The table lists the volume per atom and lattice parameter c of 10 crystals of space group P4/nmm that contain fluorine, which I calculated with PET-OMAD-S in UPET 0.3.1.

| crystal | volume per atom (Å³) | c (Å) |
|---|---|---|
| SrCuSeF | 17.55 | 8.711 |
| BaCuSF | 18.35 | 8.968 |
| BaCuSeF | 19.71 | 9.045 |
| BaAuSF | 20.05 | 9.133 |
| CaAgTeF | 20.12 | 9.518 |
| SrZnSbF | 21.13 | 9.298 |
| BaCuTeF | 22.25 | 9.328 |
| SrIF | 26.25 | 8.945 |
| PbIF | 26.44 | 9.172 |
| BaIF | 27.99 | 7.904 |

The lattice parameter c ranges from 7.904 Å for BaIF to 9.518 Å for CaAgTeF. There is no clear pattern connecting the volume per atom with the lattice parameter c in these data. I see a steady rise in the lattice parameter c along BaCuSF 8.968 Å, BaCuSeF 9.045 Å, BaCuTeF 9.328 Å, a series in which one element moves down its group. With a lattice parameter c of 8.968 Å for BaCuSF and 8.945 Å for SrIF, the two are close, yet the volume per atom differs clearly: 18.35 Å³ against 26.25 Å³. The 3 crystals that contain iodine have a mean lattice parameter c of 8.674 Å, the others one of 9.143 Å.